Below are 9 films that contain copper with their surface energy and density of states near the Fermi level, each calculated with LDA using GPAW 26.7.0.

| crystal | crystal structure | film | surface energy (J/m²) | DOS within 0.2 eV of the Fermi level (states/eV per atom) |
|---|---|---|---|---|
| Al2CoCu(010) | Cmmm | 9.8 Å | 2.2 | 0.788 |
| Hf2Cu(110) | I4/mmm | 8.8 Å | 2.2 | 1.173 |
| TiCu(110) | P4/mmm | 9.3 Å | 2.1 | 1.399 |
| ZnCu(11-20) | R-3m | 3.9 Å | 1.7 | 0.445 |
| Cu2Au(11-20) | CdI2 type | 4.1 Å | 1.6 | 0.315 |
| CuPtSn2(10-10) | P-3m1 | 10.6 Å | 1.1 | 0.473 |
| BaSrCuO3(010) | Imm2 | 6.0 Å | 1.1 | 0.336 |
| SrCuAgSi(11-20) | R3m | 4.2 Å | 1.0 | 0.407 |
| CuS(001) | Cmcm | 13.2 Å | 0.8 | 0.203 |

Density of states near the Fermi level and surface energy mostly rise together here. SrCuAgSi(11-20) runs against this: its density of states near the Fermi level is higher than that of Cu2Au(11-20) (0.407 states/eV per atom against 0.315 states/eV per atom), but its surface energy is lower (1.0 J/m² against 1.6 J/m²).